For 15 crystals with the antifluorite structure, the maximum zone-centre phonon frequency without LO shift, bulk modulus and Young's modulus were calculated with PBE using Quantum ESPRESSO, and the results are given below.

| crystal | max. phonon at Γ, no LO shift (cm⁻¹) | bulk modulus (GPa) | Young's modulus (GPa) |
|---|---|---|---|
| Li2O | 520 | 79.40 | 158.38 |
| Ga2Au | 137 | 71.14 | 46.67 |
| Mg2Si | 273 | 54.36 | 106.92 |
| Na2O | 268 | 45.52 | 73.99 |
| Li2S | 372 | 40.66 | 78.04 |
| Ca2Si | 215 | 37.09 | 60.84 |
| Li2Se | 340 | 33.71 | 62.78 |
| In2Cd | 107 | 31.61 | 13.76 |
| K2O | 193 | 28.09 | 33.14 |
| Na2S | 196 | 27.98 | 44.33 |
| Li2Te | 296 | 26.01 | 45.04 |
| Ba2Si | 156 | 21.53 | 29.31 |
| K2S | 161 | 19.03 | 25.18 |
| Cs2S | 119 | 13.46 | 14.86 |
| Rb2Te | 77 | 11.40 | 14.22 |

Among the listed crystals, the maximum zone-centre phonon frequency without LO shift of Li2O is highest and that of Rb2Te is lowest, with 520 cm⁻¹ and 77 cm⁻¹ respectively. For most crystals in the table, a higher maximum zone-centre phonon frequency without LO shift is accompanied by a higher Young's modulus. One deviation is found for K2O and Ga2Au. The maximum zone-centre phonon frequency without LO shift is 193 cm⁻¹ for K2O and 137 cm⁻¹ for Ga2Au, while the Young's modulus is 33.14 GPa and 46.67 GPa, so the Young's modulus of K2O is lower despite its higher maximum zone-centre phonon frequency without LO shift. When the table is divided into the 4 crystals that contain lithium and the rest, mean values of the maximum zone-centre phonon frequency without LO shift of 382 cm⁻¹ and 173 cm⁻¹ are found.